Below are 11 crystals that contain nickel. Their density and mean nearest-neighbour distance come from CHGNet 0.3.0 calculations run in the chgnet package. Mean atomic masses are given for comparison. They follow from the formula and are not an output of the calculations.

\begin{tabular}{lrrrr}
\hline
crystal & structure & density (g/cm³) & mean atomic mass (u) & mean nearest-neighbour distance (Å) \\
\hline
NiTe & NiAs type & 8.39 & 93.1 & 2.6453 \\
InNi2Sb & Pmn2\_1 & 8.70 & 88.5 & 2.5749 \\
Al3Ni & R-3m & 4.04 & 34.9 & 2.5701 \\
GaNiCuPd & F-43m & 9.51 & 74.6 & 2.5676 \\
MnNi & CsCl type & 7.61 & 56.8 & 2.5251 \\
GaNi & CsCl type & 8.65 & 64.2 & 2.5209 \\
NiCu3 & R-3m & 8.99 & 62.3 & 2.5157 \\
CoNiGe2 & Pmn2\_1 & 8.12 & 65.7 & 2.3445 \\
CoNiIrSi6 & Imm2 & 6.44 & 53.2 & 2.3188 \\
CdNi2O4 & I4\_1/amd & 6.03 & 42.0 & 1.9704 \\
NiCO3 & R-3c & 4.18 & 23.7 & 1.4591 \\
\hline
\end{tabular}

The mean atomic mass and the mean nearest-neighbour distance tend to go together. A higher mean atomic mass usually comes with a larger mean nearest-neighbour distance. CoNiGe2 and Al3Ni go the other way. Although the mean atomic mass of CoNiGe2 is higher (65.7 u versus 34.9 u), its mean nearest-neighbour distance of 2.3445 Å is smaller than the 2.5701 Å found for Al3Ni.